Given: the volume per atom and maximum zone-centre phonon frequency without LO shift of 8 crystals of space group Pmm2, as calculated with LDA in SIESTA.

\begin{tabular}{lrr}
\hline
crystal & volume per atom (Å³) & max. phonon at Γ, no LO shift (cm⁻¹) \\
\hline
CaMgAsI & 34.7 & 346.1 \\
MgZnTeSe & 27.2 & 294.3 \\
AlGaBiP & 25.2 & 391.9 \\
Mg3AsP & 22.6 & 374.0 \\
KGaSeO & 21.6 & 440.9 \\
KGaSO & 19.7 & 472.0 \\
TaNbC2 & 11.1 & 592.0 \\
TiMoN2 & 9.5 & 644.7 \\
\hline
\end{tabular}

CaMgAsI has the largest volume per atom in the table, 34.7 Å³. TiMoN2 has the smallest volume per atom, 9.5 Å³. Crystals with a larger volume per atom mostly have a lower maximum zone-centre phonon frequency without LO shift. The tendency does not hold for CaMgAsI against MgZnTeSe. With a volume per atom of 34.7 Å³ against 27.2 Å³, CaMgAsI still has a maximum zone-centre phonon frequency without LO shift of 346.1 cm⁻¹, which is higher than the 294.3 cm⁻¹ of MgZnTeSe. Averaged over the 3 crystals that contain magnesium, the volume per atom is 28.2 Å³, against 17.4 Å³ for the others.